### Table of volume per atom, density and formation energy for crystals of two elements

We calculated the volume per atom, density and formation energy of 10 crystals of two elements with LDA, using VASP, and list them in the following table.

\begin{tabular}{lrrrr}
\hline
crystal & structure & volume per atom (Å³) & density (g/cm³) & formation energy (eV/atom) \\
\hline
CsRb4 & C2/m & 80.83 & 1.951 & -0.01 \\
LiZn & R-3m & 13.51 & 4.445 & -0.12 \\
Mg5Au & R32 & 19.08 & 4.619 & -0.21 \\
SiGe3 & P3m1 & 21.48 & 4.753 & 0.01 \\
In2S3 & R-3c & 21.48 & 5.038 & -0.67 \\
BAs & wurtzite & 13.37 & 5.325 & -0.02 \\
Fe4As & Pm-3m & 14.92 & 6.641 & 1.07 \\
CdBi2 & I4/mmm & 26.99 & 10.879 & 0.13 \\
Pd5Mo & P-62m & 14.23 & 12.217 & -0.09 \\
ZnAu3 & R-3m & 15.93 & 17.104 & -0.09 \\
\hline
\end{tabular}

No clear trend connects volume per atom with density in this set. Dividing the mean atomic mass, in u, by the volume per atom, in Å³, and multiplying by 1.6605 yields the density in g/cm³. Values of density range from 1.951 g/cm³ for CsRb4 to 17.104 g/cm³ for ZnAu3.

LDA typically underestimates volumes by a small amount, so the densities are slightly overestimated.